Calculated density, maximum zone-centre phonon frequency without LO shift and volume per atom of crystals that contain osmium

For 8 crystals that contain osmium, the density, maximum zone-centre phonon frequency without LO shift and volume per atom have been calculated with PET-OMat-S, using UPET. The results are collected in the table below. Unlike the other columns, the mean atomic mass was not calculated but derived from the formula.

```
crystal            density (g/cm³)  mean atomic mass (u)  max. phonon at Γ, no LO shift (cm⁻¹)  volume per atom (Å³)
K2OsMoO6 (P4/mmm)              6.2                 46.04                                648.11                 12.28
OsS2 (Pa-3)                    9.3                 84.78                                445.79                 15.15
MgNbOs2C4 (P4mm)               9.4                 68.21                               1186.08                 12.04
TiOs (CsCl type)              13.3                119.05                                220.37                 14.84
NiPt2Os (P4/mmm)              18.7                159.77                                201.26                 14.17
HfOs (CsCl type)              17.7                184.36                                145.39                 17.29
Sr2FeOsO6 (Fm-3m)              6.9                 51.73                                784.12                 12.53
ZrOs (CsCl type)              13.2                140.73                                171.06                 17.71
```

On the whole, maximum zone-centre phonon frequency without LO shift and volume per atom move in opposite directions across the table, although individual crystals depart from this. One departure from the trend concerns OsS2 and NiPt2Os. With a maximum zone-centre phonon frequency without LO shift of 445.79 cm⁻¹, OsS2 lies above NiPt2Os at 201.26 cm⁻¹, but its volume per atom, 15.15 Å³, is larger than that of NiPt2Os, 14.17 Å³.